The data cover 13 crystals that contain selenium. Their formation energy, Debye temperature and volume per atom were computed in UPET at the PET-MAD-S 1.6+D3(BJ) level. Some crystals in this list exist only on paper. The calculations do not show whether they can be made.

| crystal | formation energy (eV/atom) | elastic Debye temperature (K) | volume per atom (Å³) |
|---|---|---|---|
| Zn2Cd3Se2S3 (R3m) | -0.84 | 228.5 | 23.87 |
| Na4SeS (Pmmn) | -1.32 | 316.0 | 23.68 |
| Rb2B2SeS5 (P2_1) | -0.91 | 216.9 | 23.16 |
| Sb4Te5Se (C2/m) | -0.18 | 174.5 | 31.95 |
| In2SeS (Pmn2_1) | -0.70 | 216.6 | 25.24 |
| Mg3CdSe2S2 (Pm) | -1.39 | 260.8 | 24.68 |
| CdCu2SiSe4 (I-42m) | -0.46 | 246.8 | 22.01 |
| ZnCd4Te4Se (I-4m2) | -0.58 | 170.8 | 31.89 |
| In4SeS3 (Pm) | -0.73 | 225.6 | 24.54 |
| Mg3Te2Se (I-4m2) | -1.18 | 214.4 | 30.54 |
| YAgSe2 (P3m1) | -1.42 | 172.5 | 25.92 |
| Zn2Hg2SeS3 (R3m) | -0.59 | 205.7 | 23.15 |
| Zn2Cd3HgSe6 (P3m1) | -0.67 | 191.7 | 26.44 |

Crystals with a larger volume per atom mostly have a lower Debye temperature. This is a tendency, and exceptions occur. Against the trend, the Debye temperature of Mg3CdSe2S2 is higher than that of Zn2Hg2SeS3, at 260.8 K against 205.7 K. This holds although the volume per atom of Mg3CdSe2S2 is larger, at 24.68 Å³ against 23.15 Å³. The largest value of the Debye temperature is 316.0 K, for Na4SeS. The smallest is 170.8 K, for ZnCd4Te4Se.